Crystals that contain indium compared by density and maximum zone-centre phonon frequency without LO shift

Here are 15 crystals that contain indium, each with its density and maximum zone-centre phonon frequency without LO shift. None of these numbers is measured. They come from LDA calculations that I ran in the unnamed code.

| crystal | structure | density (g/cm³) | max. phonon at Γ, no LO shift (cm⁻¹) |
|---|---|---|---|
| InCo4Sn2Sb | I4/mmm | 9.2 | 245.09 |
| In3BN4 | P3m1 | 6.7 | 1177.48 |
| InMo3Se3 | P6_3/m | 7.4 | 303.38 |
| Al3In | P-6m2 | 4.4 | 294.77 |
| InTe | R3m | 6.0 | 205.30 |
| GaInSb2 | P3m1 | 5.8 | 212.48 |
| Al2InAs3 | P3m1 | 4.6 | 369.58 |
| TiInN2 | P4/mmm | 7.3 | 538.70 |
| TiInO3 | R3c | 6.4 | 690.39 |
| Al3InSb4 | R3m | 4.8 | 325.82 |
| GaIn3N4 | P3m1 | 6.9 | 670.06 |
| GaIn3S4 | I-42m | 5.0 | 358.50 |
| Zr2InAg | P4mm | 8.3 | 188.74 |
| MnInNiRh | Pmmm | 10.0 | 255.20 |
| GaIn3Te4 | I-42m | 6.7 | 202.70 |

The highest density in the table belongs to MnInNiRh, at 10.0 g/cm³, and the lowest to Al3In, at 4.4 g/cm³. There is no obvious pattern connecting the maximum zone-centre phonon frequency without LO shift with the density in this set. On average, the density is 4.6 g/cm³ for the 3 crystals that contain aluminium and 7.1 g/cm³ for the rest.